Calculated values of volume per atom, maximum atomic spin moment and formation energy are reported here for 16 crystals that contain lithium. They were obtained with VASP at the PBE+U level. The mean atomic mass is fixed by the chemical formula and is therefore not a result of the calculations.

| crystal | mean atomic mass (u) | volume per atom (Å³) | max. spin moment of an atom (μB) | formation energy (eV/atom) |
|---|---|---|---|---|
| LiCr4Ni3O12 (Im-3) | 29.15 | 9.8 | 2.67 | -1.684 |
| Na2Li4MnO5 (I4mm) | 17.39 | 10.9 | 3.11 | -1.797 |
| Li3Fe2BiO6 (C2/m) | 36.46 | 11.1 | 4.25 | -1.840 |
| Li4CoO3 (Cc) | 16.84 | 10.1 | 2.57 | -1.882 |
| LiV2CuO4 (Imma) | 29.55 | 9.8 | 2.38 | -1.988 |
| Li4VReO6 (C2/c) | 30.08 | 9.3 | 1.90 | -2.266 |
| LiVCu2F7 (C2/c) | 28.91 | 13.1 | 1.88 | -2.467 |
| Li3VO4 (Pmn2_1) | 16.97 | 11.0 | 0.00 | -2.522 |
| Li4Ti3Mn5O16 (Cm) | 25.07 | 10.5 | 4.41 | -2.548 |
| LiCoF4 (P2_1/c) | 23.64 | 11.1 | 3.24 | -2.570 |
| LiMnF5 (C2/c) | 22.41 | 13.8 | 2.92 | -2.719 |
| LiNb2VO8 (Pmmn) | 30.97 | 13.4 | 0.00 | -2.738 |
| Li2ZnFeF7 (Ima2) | 24.37 | 12.7 | 4.43 | -2.820 |
| Li4Ti5V3O16 (Cm) | 24.14 | 10.6 | 2.39 | -3.013 |
| LiVF5 (C2/c) | 21.84 | 13.9 | 0.99 | -3.124 |
| LiZr2FeF11 (C2/m) | 30.28 | 14.2 | 3.79 | -3.707 |

The formation energy ranges from -3.707 eV/atom for LiZr2FeF11 to -1.684 eV/atom for LiCr4Ni3O12. The volume per atom and the formation energy are inversely correlated in this set: a larger volume per atom is mostly accompanied by a lower formation energy. A comparison of LiVCu2F7 and Li4Ti5V3O16 runs against this tendency. LiVCu2F7 has the larger volume per atom of the two (13.1 Å³ against 10.6 Å³), while its formation energy (-2.467 eV/atom) is higher than that of Li4Ti5V3O16 (-3.013 eV/atom). A mean formation energy of -2.228 eV/atom is found for the 10 crystals that contain oxygen, and a mean of -2.901 eV/atom for all others.